## A table of single layers with density of states near the Fermi level, work function and mean nearest-neighbour distance

We ran PBEsol in GPAW on 14 single layers. What came out is the density of states near the Fermi level, work function and mean nearest-neighbour distance you see in the table.

```
crystal,DOS within 0.2 eV of the Fermi level (states/eV per atom),work function (eV),mean nearest-neighbour distance (Å)
SnCl5,0.8,6.89,2.6084
V2FeO6,0.7,6.57,1.9140
CuCl2,0.9,6.40,2.2532
TiMoS4,0.5,6.16,2.3929
TaNbS4,0.7,6.05,2.4555
CrNiBr6,0.8,5.99,2.4349
NbSnSe2S2,0.5,5.51,2.5219
TiSnTe4,0.5,5.09,2.7757
GaGeSbTe4,0.4,4.85,2.8556
TiMoTe2Se2,0.6,4.70,2.5777
HfNbTe4,0.6,4.59,2.8054
AgC12,0.1,4.26,1.5634
Re2WS6,0.8,4.20,2.3934
CoTe,1.1,4.12,2.4523
```

What about the mean nearest-neighbour distance and the work function? In this table I don't see a clear link between them. The mean nearest-neighbour distance of CrNiBr6 is 2.4349 Å. For CoTe it's 2.4523 Å. Almost the same. But the work function is 5.99 eV for one and 4.12 eV for the other. Mean work function: 4.67 eV for the 5 crystals that contain tellurium, 5.78 eV for the others. The work function runs from 4.12 eV for CoTe up to 6.89 eV for SnCl5.